Computed density of states near the Fermi level and formation energy across crystals of space group Pmm2 that contain gallium

The table lists density of states near the Fermi level and formation energy for 11 crystals of space group Pmm2 that contain gallium, calculated with PBEsol in Quantum ESPRESSO. The atomic mass column needs no calculation. Each value derives from the formula.

```
crystal     DOS within 0.2 eV of the Fermi level (states/eV per atom)  mean atomic mass (u)  formation energy (eV/atom)
GaCuSn2O6                                                        0.16                 46.67                       -1.24
KGaSeO                                                           0.21                 50.95                       -1.15
GaTlSeO                                                          0.19                 92.27                       -0.84
AlGa3SbN3                                                        0.21                 49.99                       -0.47
AlGaAsN                                                          0.17                 46.41                       -0.37
Zr3Nb3Ga2                                                        1.28                 86.48                       -0.23
AlGaSbN                                                          0.30                 58.12                       -0.18
GaInAsN                                                          0.24                 68.37                       -0.02
GaSb3As3P                                                        0.23                 86.34                        0.01
GaIn3Bi3As                                                       0.12                139.51                        0.03
GaBSbAs                                                          0.06                 69.30                        0.18
```

Sorted by formation energy, the crystals show no clear pattern in density of states near the Fermi level. The highest density of states near the Fermi level belongs to Zr3Nb3Ga2 (1.28 states/eV per atom), the lowest to GaBSbAs (0.06 states/eV per atom). Some of these crystals exist only on paper. Whether each can be made lies outside what these calculations show.